### Computed bulk modulus, Debye temperature, longitudinal speed of sound and density for crystals of space group Amm2

For 14 crystals of space group Amm2, the bulk modulus, Debye temperature, longitudinal speed of sound and density were calculated with MACE-MPA-0 using MACE 0.3.16, and the results are given in the following table.

```
crystal	bulk modulus (GPa)	elastic Debye temperature (K)	longitudinal speed of sound (km/s)	density (g/cm³)
Ta5V3N8	296.94	559.81	6.5	12.22
Mn5ZnIr2	94.29	342.65	4.0	11.66
LaTaCoAu	85.72	169.45	3.2	11.44
CoRu5Mo2	285.00	495.50	6.5	11.23
Y2Re4SiGeC2	176.16	299.70	4.8	10.90
Pd3PtRu2Si3	192.34	335.38	5.1	10.41
Ta3Nb3Si4	232.74	473.89	6.3	10.04
Ni3Pd2PtSi3	181.44	359.18	5.2	9.66
NbWSi3Ge	217.50	570.32	7.0	8.39
Th2Al5Pt	95.15	257.23	4.3	7.88
FeCoB2	245.07	758.79	7.8	7.26
Al7Co4CuRh2	183.20	526.93	6.8	6.64
Cu6BiSbTe8	41.96	137.27	3.0	6.17
AlCd2AgTe4	35.40	152.96	3.1	5.25
```

Of the crystals in the table, FeCoB2 had the highest longitudinal speed of sound, at 7.8 km/s, and Cu6BiSbTe8 the lowest, at 3.0 km/s. The Debye temperature and the longitudinal speed of sound generally rose together: a higher Debye temperature mostly went with a higher longitudinal speed of sound. One exception was Mn5ZnIr2, whose Debye temperature of 342.65 K was higher than the 299.70 K of Y2Re4SiGeC2, while its longitudinal speed of sound, 4.0 km/s, was lower than that of Y2Re4SiGeC2, 4.8 km/s.